### Calculated lattice parameter a, elastic constant C12 and minimum optical phonon frequency of crystals with the Heusler structure

For 13 crystals with the Heusler structure, the lattice parameter a, elastic constant C12 and minimum optical phonon frequency were computed at the PET-OMat-S level with UPET 0.3.1. The results are collected in the table.

| crystal | a (Å) | C12 (GPa) | min. optical phonon at Γ (cm⁻¹) |
|---|---|---|---|
| Co2NiGe | 5.66 | 193 | 180.97 |
| TiNi2Cu | 5.80 | 184 | 154.30 |
| AlCu2Ru | 5.92 | 174 | 177.09 |
| NbCo2Ir | 6.00 | 243 | 86.22 |
| MnNi2Sn | 6.04 | 139 | 135.02 |
| MnNi2Sb | 6.05 | 128 | 124.40 |
| TiCo2Hg | 6.07 | 139 | 171.69 |
| TiCo2Sn | 6.08 | 104 | 192.83 |
| AlRu2W | 6.12 | 248 | 149.34 |
| VNi2Pb | 6.15 | 137 | 105.82 |
| Ti2NbPt | 6.36 | 114 | 163.11 |
| CdCu2Pb | 6.68 | 66 | 61.55 |
| In2NiSn | 7.06 | 66 | −79.80 |

Crystals with a larger lattice parameter a tend to have a lower elastic constant C12. An exception is formed by AlRu2W and AlCu2Ru: the lattice parameter a of AlRu2W (6.12 Å) is larger than that of AlCu2Ru (5.92 Å), yet its elastic constant C12 (248 GPa) is higher than that of AlCu2Ru (174 GPa). NbCo2Ir and TiNi2Cu also depart from the tendency. Although a larger lattice parameter a is found for NbCo2Ir (6.00 Å against 5.80 Å), its elastic constant C12 is higher, with 243 GPa against 184 GPa for TiNi2Cu. The elastic constant C12 is 243 GPa for NbCo2Ir and 139 GPa for MnNi2Sn, a clear difference, even though the lattice parameter a is almost the same (6.00 Å and 6.04 Å). Negative numbers in the phonon frequency table are to be understood as imaginary frequencies, which mark the structure as unstable in this form.